# Change in volume per atom, distance to the site's neighbours and maximum gap near the Fermi level of point defects in crystals that contain oxygen

Listed here are 10 point defects in crystals that contain oxygen with their change in volume per atom, distance to the site's neighbours and maximum gap near the Fermi level, calculated at the PBEsol level using the unnamed plane-wave code.

```
crystal,crystal structure,defect,change in volume (%),mean distance to neighbours (Å),max. gap near the Fermi level (eV)
YGaO3,Pnma,"Ge-doped, cell of 40 atoms",1.260,2.0120,3.4
Ba5Ta4O15,P-3m1,"Cs-doped, cell of 24 atoms",0.827,2.9006,3.0
TiO2,rutile,12.5% La,15.248,2.3631,2.6
Ta2O5,Pmmn,2.5% Cl,1.141,2.4543,2.3
LiNbO3,R3c,12.5% Te,0.482,2.0380,1.8
Sr3V2O8,R-3m,8.33% In,-0.366,2.7194,1.6
LiTa2AgO6,R3,"Mo-doped, cell of 40 atoms",-0.451,1.9523,1.3
MgZn3O4,Pm,"Ga-doped, cell of 32 atoms",0.836,1.8843,1.1
BaNiO3,P6_3mc,"Pt-doped, cell of 30 atoms",2.900,2.0106,1.0
Cu2O,Pn-3m,"Zn-doped, cell of 48 atoms",0.721,1.9205,0.4
```

The distance to the site's neighbours is largest for Cs-doped Ba5Ta4O15 and smallest for Ga-doped MgZn3O4, with values of 2.9006 Å and 1.8843 Å. The table shows a general trend of larger distances to the site's neighbours in crystals with larger maximum gaps near the Fermi level. Compared with Sr3V2O8 with 8.33% In, Ge-doped YGaO3 has a larger maximum gap near the Fermi level, 3.4 eV against 1.6 eV. Its distance to the site's neighbours, however, is smaller: 2.0120 Å for Ge-doped YGaO3 and 2.7194 Å for Sr3V2O8 with 8.33% In.